Data brief: mean nearest-neighbour distance and density of crystals that contain cobalt

The mean nearest-neighbour distance and density of 10 crystals that contain cobalt were computed at the r2SCAN level with the unnamed code. The table below gives the results. The mean atomic mass column followed directly from each formula and was not calculated.

| crystal | structure | mean atomic mass (u) | mean nearest-neighbour distance (Å) | density (g/cm³) |
|---|---|---|---|---|
| Ta3Nb3Co4Cu2 | I4/mmm | 98.70 | 2.6563 | 11.563 |
| Nb3CoPd2Ge3 | Amm2 | 85.38 | 2.4936 | 9.297 |
| HfCo2SiGe | Cmcm | 79.41 | 2.3560 | 9.694 |
| TiMnCo4Sn2 | P4/mmm | 71.99 | 2.5995 | 8.816 |
| V2CoRhGe2 | Pmn2_1 | 68.16 | 2.4087 | 8.423 |
| MnCo2Ge | Heusler | 61.36 | 2.4619 | 8.870 |
| AlGa4Co5 | P4/mmm | 60.05 | 2.4578 | 8.708 |
| Al8Co3Ni4Rh | P4/mmm | 45.65 | 2.4731 | 6.440 |
| Al4CoRu | I4/mmm | 44.66 | 2.4897 | 4.701 |
| Co3Ru2Si10 | R-3m | 43.99 | 2.3256 | 5.441 |

The density was highest for Ta3Nb3Co4Cu2, with 11.563 g/cm³, and lowest for Al4CoRu, with 4.701 g/cm³. Crystals with a higher density mostly had a higher mean atomic mass as well. An exception appeared between HfCo2SiGe and Nb3CoPd2Ge3. The density was 9.694 g/cm³ for HfCo2SiGe and 9.297 g/cm³ for Nb3CoPd2Ge3, but the mean atomic mass was 79.41 u and 85.38 u, so the mean atomic mass of HfCo2SiGe was lower. Nb3CoPd2Ge3 was less dense than HfCo2SiGe even though its atoms were heavier. The reason was that they took up more room, with a volume per atom of 15.250 Å³ against 13.603 Å³. Density is the mean atomic mass divided by the volume per atom, so the extra room more than offset the heavier atoms. Averaged over the 3 crystals that contain aluminium, the density was 6.616 g/cm³, against 8.872 g/cm³ for the rest.